The table lists the work function and density of states near the Fermi level of 8 films with (11-20) faces, which we calculate with LDA in SIESTA. The structures come from a prior relaxation with PBEsol.

| crystal | crystal structure | film | work function (eV) | DOS within 0.2 eV of the Fermi level (states/eV per atom) |
|---|---|---|---|---|
| HfTaN2(11-20) | P-6m2 | 6.0 Å | 3.816 | 0.44 |
| TaNbN2(11-20) | P-6m2 | 8.9 Å | 3.912 | 0.39 |
| HfWCN(11-20) | P3m1 | 5.9 Å | 3.900 | 0.54 |
| Mn2Co2SiGe(11-20) | P-6m2 | 4.0 Å | 4.754 | 1.09 |
| PtTeS(11-20) | P3m1 | 7.7 Å | 5.312 | 0.71 |
| Zr2Hf2C3N(11-20) | R-3m | 6.5 Å | 3.015 | 0.36 |
| SiGe2C(11-20) | P3m1 | 5.3 Å | 5.101 | 0.55 |
| TaP(11-20) | WC type | 11.5 Å | 4.259 | 0.43 |

Crystals with a larger work function mostly have a higher density of states near the Fermi level as well. One exception involves TaNbN2(11-20) and HfTaN2(11-20). The work function of TaNbN2(11-20) is larger (3.912 eV against 3.816 eV), but its density of states near the Fermi level is lower (0.39 states/eV per atom against 0.44 states/eV per atom). Another exception involves TaP(11-20) and HfWCN(11-20). Although the work function of TaP(11-20) is larger (4.259 eV against 3.900 eV), the density of states near the Fermi level of TaP(11-20) is lower than that of HfWCN(11-20) (0.43 states/eV per atom against 0.54 states/eV per atom). Averaged over the 4 crystals that contain nitrogen, the density of states near the Fermi level comes to 0.43 states/eV per atom, against 0.70 states/eV per atom for the rest. Of all entries, Mn2Co2SiGe(11-20) has the highest density of states near the Fermi level, at 1.09 states/eV per atom, and Zr2Hf2C3N(11-20) has the lowest, at 0.36 states/eV per atom.